Results for titanium vacancies (outward shift of the neighbours, defect formation energy and maximum shift of a host atom)

I calculated the outward shift of the neighbours, defect formation energy and maximum shift of a host atom of 10 titanium vacancies with PBEsol, using Quantum ESPRESSO, and the values are collected in the table below.

```
crystal    crystal structure                                                 defect  mean outward shift of neighbours (Å)  defect formation energy (eV)  max. shift of a host atom (Å)
SrTiO3      cubic perovskite                           Ti vacancy, cell of 34 atoms                                 0.122                         15.47                          0.206
TiC                 P6_3/mmc                           Ti vacancy, cell of 31 atoms                                 0.092                          7.47                          0.107
Ti4NbN5                 C2/m             Ti vacancy (site 1 of 2), cell of 29 atoms                                 0.059                          3.29                          0.125
Ti2Ni           antifluorite                           Ti vacancy, cell of 23 atoms                                 0.110                          1.46                          0.188
Ti3Al5                  Pmmm  Ti vacancy (next to 10 Al and 2 Ti), cell of 31 atoms                                -0.027                          0.99                          0.106
TiCoAs          half-Heusler                           Ti vacancy, cell of 23 atoms                                -0.042                          4.27                          0.042
Ti2Nb2CN3               Cmmm                           Ti vacancy, cell of 31 atoms                                 0.053                          3.65                          0.136
Zr3TiN4                Pm-3m                           Ti vacancy, cell of 31 atoms                                 0.140                          2.59                          0.140
ZrTiN2                  C2/m             Ti vacancy (site 2 of 2), cell of 23 atoms                                 0.119                          3.45                          0.148
HfTi2CN2               P-3m1                           Ti vacancy, cell of 23 atoms                                 0.076                          5.38                          0.099
```

As far as I can tell, knowing the defect formation energy of a crystal in this set tells you little about its outward shift of the neighbours. The defect formation energy ranges from 0.99 eV for the Ti vacancy in Ti3Al5 up to 15.47 eV for the Ti vacancy in SrTiO3.

The defect energies assume neutral defects and atoms exchanged with the pure elements.